### Calculated values: density and minimum optical phonon frequency of crystals of three elements

Listed below are the density and minimum optical phonon frequency of 9 crystals of three elements. All values were calculated with PBE in CP2K.

```
crystal     structure  density (g/cm³)  min. optical phonon at Γ (cm⁻¹)
IrMoSi   half-Heusler           10.488                           239.13
NbAlCo2        P4/mmm            7.640                           161.32
Pd2TeSe         P-6m2            8.337                            78.45
Sr2IN            R-3m            4.748                            60.53
Zn2SeS         P6_3mc            4.564                            44.22
ScAuTe2           R3m            6.197                            22.78
HfMoSe5          I4mm            3.906                           -33.21
WSnO5              Pm            6.565                          -115.91
ScAlN2          P-6m2            3.489                          -137.60
```

As a tendency, a higher density is found together with a higher minimum optical phonon frequency. Zn2SeS runs against this tendency: its minimum optical phonon frequency is higher than that of WSnO5 (44.22 cm⁻¹ vs. -115.91 cm⁻¹), but its density is lower (4.564 g/cm³ vs. 6.565 g/cm³). With PBE, volumes usually come out slightly too large and densities slightly too low. In the table, imaginary frequencies appear with a negative sign. Such a mode means that the structure is not stable as given.